For 14 crystals of three elements, the density, elastic constant C12, elastic constant C13 and elastic constant C33 were calculated with PBEsol using the unnamed plane-wave code. The values are given below.

```
crystal   structure  density (g/cm³)  C12 (GPa)  C13 (GPa)  C33 (GPa)
Ga2CdTe4        I-4            5.762       18.8         25         47
ScInS2     P6_3/mmc            4.336       29.1         30        118
In2AsP        I-42d            5.210       47.8         48         86
ThIn4C4        I4/m            8.529      104.0         57        298
SrPb2F6       P-3m1            6.800       56.3         59        108
CdGeN2         R-3m            5.564       50.7         69        245
InBP2         P-4m2            4.444       39.5         70        202
Al2CuAg       P-6m2            6.344       88.8         78        215
In2Ni3Pd      P-6m2            8.955      126.0         81        233
ZrGeN2       P4/mmm            6.743      143.5        112        359
TiNiSi2      P4/mmm            5.435      176.7        118        282
TaSN         P4/nmm            9.998      204.1        145        398
TaAl2Ru      I4/mmm            9.267      179.7        157        207
Al4GaIr5     P4/mmm           14.066      211.0        195        351
```

A higher density mostly goes together with a higher elastic constant C12 in this table. An exception is found for SrPb2F6 and TiNiSi2: SrPb2F6 has the higher density of the two (6.800 g/cm³ against 5.435 g/cm³), yet its elastic constant C12 is lower (56.3 GPa against 176.7 GPa).

The elastic constant C12 of SrPb2F6 (56.3 GPa) and that of ZrGeN2 (143.5 GPa) differ clearly, even though their density is almost the same (6.800 g/cm³ and 6.743 g/cm³). Of all entries, Al4GaIr5 has the highest density, at 14.066 g/cm³, while ScInS2 has the lowest density, at 4.336 g/cm³.